Calculated density, band gap and lattice parameter a for crystals of space group Pmmn that contain molybdenum

I calculated the density, band gap and lattice parameter a of 7 crystals of space group Pmmn that contain molybdenum with LDA, using SIESTA, and collected the results in the following table. The mean atomic mass in the table was not a result of the calculations but followed directly from the formula of each crystal.

| crystal | mean atomic mass (u) | density (g/cm³) | band gap (eV) | a (Å) |
|---|---|---|---|---|
| VMoS4 | 45.9 | 4.669 | 0.0 | 3.1203 |
| MoSnS4 | 57.1 | 4.885 | 0.0 | 3.3162 |
| TaMoS4 | 67.5 | 6.422 | 0.0 | 3.2088 |
| WMoS4 | 68.0 | 6.659 | 0.7 | 3.1311 |
| WMoSe4 | 99.3 | 8.317 | 0.8 | 3.2687 |
| WMoTe4 | 131.7 | 8.956 | 0.7 | 3.5024 |
| Ni3Mo | 68.0 | 10.129 | 0.0 | 4.1391 |

I found that a larger lattice parameter a usually went together with a higher density. An exception to this was MoSnS4: its lattice parameter a (3.3162 Å) was larger than that of WMoS4 (3.1311 Å), but its density (4.885 g/cm³) was lower than that of WMoS4 (6.659 g/cm³). Splitting the table into the 4 crystals that contain sulfur and the rest gave a mean lattice parameter a of 3.1941 Å for the first group and 3.6367 Å for the second. In the series WMoS4 3.1311 Å, WMoSe4 3.2687 Å, WMoTe4 3.5024 Å, only one element changed, moving down a group of the periodic table, and the lattice parameter a increased at every step. Ni3Mo came out with the largest lattice parameter a, 4.1391 Å, and VMoS4 with the smallest lattice parameter a, 3.1203 Å.